### Calculated lattice parameter a and transverse speed of sound of crystals with the fluorite structure

Table contents: lattice parameter a and transverse speed of sound of 16 crystals with the fluorite structure, from MACE-MPA-0 calculations performed with MACE.

```
crystal,a (Å),transverse speed of sound (km/s)
SrI2,8.05,1.0
SrBr2,7.44,1.4
PtSn2,6.56,1.5
NiAs2,5.90,1.8
PbF2,6.01,1.8
CdF2,5.49,2.0
SrCl2,7.03,2.1
AuO2,5.04,2.2
TbH2,5.23,2.8
NbH2,4.55,2.9
NbO2,5.05,3.1
NiSi2,5.45,3.3
ZrO2,5.16,3.7
CrH2,4.11,3.7
CoSi2,5.38,3.9
VH2,4.21,4.0
```

The largest lattice parameter a is found for SrI2, the smallest lattice parameter a for CrH2. In most cases the transverse speed of sound is lower where the lattice parameter a is larger. For CoSi2 and NbH2 the trend does not hold: CoSi2 has the larger lattice parameter a (5.38 Å, 4.55 Å for NbH2), and its transverse speed of sound of 3.9 km/s is higher than the 2.9 km/s of NbH2. Despite similar lattice parameter a (5.49 Å for CdF2, 5.45 Å for NiSi2), the transverse speed of sound differs markedly: 2.0 km/s against 3.3 km/s.